Below are calculated density of states near the Fermi level and maximum atomic spin moment for 18 manganese vacancies. The method throughout is PBEsol, and the code is Quantum ESPRESSO 7.5.

| crystal | crystal structure | defect | DOS within 0.4 eV of the Fermi level (states/eV per atom) | max. spin moment of an atom (μB) |
|---|---|---|---|---|
| Mn2NiAuSb2 | R3m | Mn vacancy (4-fold site), cell of 23 atoms | 0.303 | 3.8 |
| MnB2 | P6/mmm | Mn vacancy, cell of 23 atoms | 0.316 | 2.2 |
| MgMn4O8 | R-3m | Mn vacancy (site 2 of 2), cell of 25 atoms | 0.374 | 2.2 |
| MnNiSb | half-Heusler | Mn vacancy, cell of 23 atoms | 0.391 | 3.4 |
| TaMnB4 | R3m | Mn vacancy, +1% biaxial strain in the (0001) plane, cell of 23 atoms | 0.400 | 0.1 |
| MnO2 | P4_2/mnm | Mn vacancy, cell of 23 atoms | 0.478 | 1.9 |
| MnBe2Co | Heusler | Mn vacancy, cell of 31 atoms | 0.522 | 2.6 |
| MnGa | P4/mmm | Mn vacancy, cell of 31 atoms | 0.547 | 2.6 |
| Mn2Cu2SbAs | P4mm | Mn vacancy (next to 1 As, 4 Cu and 4 Sb), cell of 23 atoms | 0.550 | 3.5 |
| MnPd | P4/mmm | Mn vacancy, cell of 31 atoms | 0.573 | 3.7 |
| MnAu | CsCl type | Mn vacancy, cell of 31 atoms | 0.584 | 3.9 |
| MnZn | CsCl type | Mn vacancy, cell of 31 atoms | 0.618 | 2.9 |
| Mn3Te2Se | P-3m1 | Mn vacancy (next to 3 Se and 3 Te), cell of 23 atoms | 0.642 | 4.0 |
| MnNi2Si | Heusler | Mn vacancy, cell of 31 atoms | 0.673 | 3.1 |
| MnInNi2 | Heusler | Mn vacancy, cell of 31 atoms | 0.681 | 3.4 |
| SrMn2As2 | P-3m1 | Mn vacancy, cell of 29 atoms | 0.770 | 2.7 |
| LaMnSi | P4/nmm | Mn vacancy, cell of 23 atoms | 0.928 | 2.2 |
| Mn3Ge | P6_3/mmc | Mn vacancy, cell of 23 atoms | 1.246 | 1.8 |

As far as this table goes, the density of states near the Fermi level and the maximum atomic spin moment are not related in any obvious way. The mean density of states near the Fermi level is 0.415 states/eV per atom among the 3 crystals that contain antimony and 0.623 states/eV per atom among the rest.